Calculated density and maximum zone-centre phonon frequency without LO shift are tabulated for 15 crystals of four elements. Calculations were done with r2SCAN in GPAW. The mean atomic mass is not a calculated result. It follows from the formula.

| crystal | density (g/cm³) | max. phonon at Γ, no LO shift (cm⁻¹) | mean atomic mass (u) |
|---|---|---|---|
| ZnHgSeS (R3m) | 6.5 | 271 | 94.3 |
| Cd3HgSeS3 (P3m1) | 5.6 | 292 | 89.1 |
| AlInSbAs (P-4m2) | 4.9 | 341 | 84.6 |
| GaAgHg2Te4 (I-4) | 6.9 | 200 | 136.1 |
| NaAlCd2Te4 (I-42m) | 4.7 | 308 | 98.1 |
| LiMgAuSn (F-43m) | 7.9 | 302 | 86.7 |
| Cu2HgGeS4 (I-42m) | 5.5 | 376 | 66.1 |
| Cu2ZnSnSe4 (I-42m) | 5.6 | 227 | 78.4 |
| InCuSeS (Pmm2) | 5.3 | 282 | 72.3 |
| SrGaSiH (P3m1) | 4.1 | 1164 | 46.6 |
| AlGa2SbAs2 (Imm2) | 4.9 | 362 | 73.0 |
| CdHg3TeS3 (P3m1) | 6.9 | 276 | 117.2 |
| AlGaIn2Se4 (I-42m) | 5.1 | 376 | 80.3 |
| ZnHgTeS (Pmm2) | 6.6 | 239 | 106.4 |
| Cu3TeS3Cl (R3m) | 4.6 | 355 | 56.2 |

Where the maximum zone-centre phonon frequency without LO shift is higher, the density is usually lower. The trend is not followed by LiMgAuSn and Cu2ZnSnSe4. The maximum zone-centre phonon frequency without LO shift of LiMgAuSn is higher (302 cm⁻¹, against 227 cm⁻¹ for Cu2ZnSnSe4), while the density of LiMgAuSn, at 7.9 g/cm³, is higher than the 5.6 g/cm³ of Cu2ZnSnSe4. One more exception concerns Cu2HgGeS4 and NaAlCd2Te4. The maximum zone-centre phonon frequency without LO shift is higher for Cu2HgGeS4 (376 cm⁻¹) than for NaAlCd2Te4 (308 cm⁻¹), while the density of Cu2HgGeS4 (5.5 g/cm³) is higher than that of NaAlCd2Te4 (4.7 g/cm³).